Electron affinity and band gap computed for a set of films with (110) faces that contain chlorine

Computed values of the electron affinity and band gap are given for 11 films with (110) faces that contain chlorine. We used HSE06@PBE within GPAW 26.7.0. All structures had been relaxed with PBEsol before these calculations.

| crystal | crystal structure | film | electron affinity (eV) | band gap (eV) |
|---|---|---|---|---|
| CsCl(110) | CsCl type | 5.7 Å | 0.86 | 5.6 |
| CsRbCl2(110) | P4/mmm | 13.5 Å | 0.91 | 5.8 |
| RbCl(110) | CsCl type | 13.7 Å | 0.93 | 5.6 |
| RbKCl2(110) | – | 9 Å, Rb at the surface | 1.04 | 5.6 |
| CsTlICl(110) | P4mm | 13.7 Å | 1.72 | 3.6 |
| CsSrCl3(110) | Cmcm | 4.1 Å | 1.97 | 5.5 |
| Li3Al3Cl2F10(110) | – | 9 Å, Cl at the surface | 2.46 | 6.8 |
| LiAgCl2(110) | P4/mmm | 8.0 Å | 3.13 | 2.9 |
| NaAgCl2(110) | P4/mmm | 8.3 Å | 3.17 | 3.0 |
| ZnCl2(110) | I-42d | 9.7 Å | 3.47 | 5.3 |
| AgCl(110) | rock salt | 21.2 Å | 4.20 | 2.4 |

Among these crystals, the electron affinity is largest for AgCl(110) (4.20 eV). It is smallest for CsCl(110) (0.86 eV). Crystals with a larger band gap tend to have a smaller electron affinity. The trend is not strict.

Li3Al3Cl2F10(110) and CsCl(110) form an exception. Li3Al3Cl2F10(110) leads in band gap, with 6.8 eV against 5.6 eV. Its electron affinity is larger nonetheless, with 2.46 eV against 0.86 eV. ZnCl2(110) and LiAgCl2(110) form one more exception. The larger band gap belongs to ZnCl2(110) (5.3 eV, compared with 2.9 eV for LiAgCl2(110)). The electron affinity of ZnCl2(110), at 3.47 eV, is larger than the 3.13 eV found for LiAgCl2(110). Averaged over the 3 crystals that contain silver, the electron affinity is 3.50 eV. The other crystals give a mean of 1.67 eV.